Computed Young's modulus, elastic constant C11 and volume per atom for crystals that contain indium

Calculations with MACE-MPA-0 in MACE gave the Young's modulus, elastic constant C11 and volume per atom listed here for 14 crystals that contain indium.

```
crystal,structure,Young's modulus (GPa),C11 (GPa),volume per atom (Å³)
AlInB2N4,P-4m2,283.2,438.2,9.15
In2Ni3Sn,P-6m2,124.7,159.9,17.53
InAu2,I4/mmm,45.4,92.9,19.98
Ga2In5N7,R3m,138.5,203.2,14.89
LaSc2InO6,R3,149.2,252.0,14.59
In3B2As3P2,R3m,62.4,105.0,21.98
YSc3Ga3In2P9,P31m,95.1,140.5,19.15
GaIn6Sb7,R3,48.7,72.6,35.11
Li4In2CoAu,R3m,66.7,97.9,16.32
AlIn4Sb5,R3m,47.0,71.0,34.81
Th2InH4,I4/mcm,141.4,162.1,14.19
Mn3In2Ru3C2,P-4m2,200.7,294.6,13.35
InAgO,P4/mmm,19.5,94.6,17.28
Sc2GaIn2N5,R3m,239.4,323.9,11.76
```

Where the elastic constant C11 was higher, the Young's modulus was usually higher too. One exception was InAgO: its elastic constant C11 was higher than that of GaIn6Sb7 (94.6 GPa against 72.6 GPa), yet its Young's modulus was lower (19.5 GPa against 48.7 GPa). The lowest elastic constant C11 in the table belonged to AlIn4Sb5 (71.0 GPa), the highest to AlInB2N4 (438.2 GPa).